Table of formation energy and band gap, crystals that contain gallium

We calculated formation energy and band gap for 7 crystals that contain gallium. The runs used PBEsol in Quantum ESPRESSO. Results are in the table. Note on the mass column: it is taken from the formula and was not calculated.

| crystal | structure | formation energy (eV/atom) | band gap (eV) | mean atomic mass (u) |
|---|---|---|---|---|
| Al2GaIn3P6 | P3m1 | -0.334 | 0.8 | 54.50 |
| Al3GaAg4S8 | C2 | -0.705 | 1.6 | 52.41 |
| Sc6AlGaN8 | C2 | -1.727 | 0.4 | 29.91 |
| GaIn6Sb2As5 | R3m | -0.137 | 0.0 | 98.34 |
| GaCuTeSe | Cc | -0.325 | 0.2 | 84.96 |
| AlGa3O6 | R32 | -2.215 | 3.3 | 33.21 |
| Al3Ga4BAs4N4 | P3m1 | -0.230 | 0.0 | 45.40 |

The trend is negative. Crystals whose formation energy is higher usually show a smaller band gap. An exception: Al2GaIn3P6 has a higher formation energy than Sc6AlGaN8 (-0.334 eV/atom, -1.727 eV/atom), but a larger band gap (0.8 eV, 0.4 eV).